The table below lists the density of states near the Fermi level and volume per atom of 11 crystals that contain mercury. I calculated all values with PBEsol in VASP.

```
crystal	DOS within 0.2 eV of the Fermi level (states/eV per atom)	volume per atom (Å³)
Ba2FeHgO4 (P4/mmm)	0.21	18.14
ZnHgTeS (P4/mmm)	0.33	22.18
MnHg2Pb2 (Fmmm)	0.60	25.31
Mg2HgO3 (I4/mmm)	0.05	11.50
Li4HgGeO4 (C2/m)	0.17	10.68
ScHg2Se3F (P-6m2)	0.13	19.77
SrHg2 (P6/mmm)	0.63	27.83
Hg2PbTeSe2 (Immm)	0.33	26.38
LaHg3 (Cu3Au type)	1.10	25.53
NaHg (CsCl type)	0.41	24.28
NaNdMgHg (F-43m)	2.37	26.10
```

Crystals with a higher density of states near the Fermi level mostly turn out to have a larger volume per atom as well. The rule does not hold for MnHg2Pb2 compared with Hg2PbTeSe2. Its density of states near the Fermi level is higher (0.60 states/eV per atom versus 0.33 states/eV per atom), but its volume per atom is smaller (25.31 Å³ versus 26.38 Å³). Whether each of these crystals can be made is not something these calculations reveal, and some of them are known only on paper.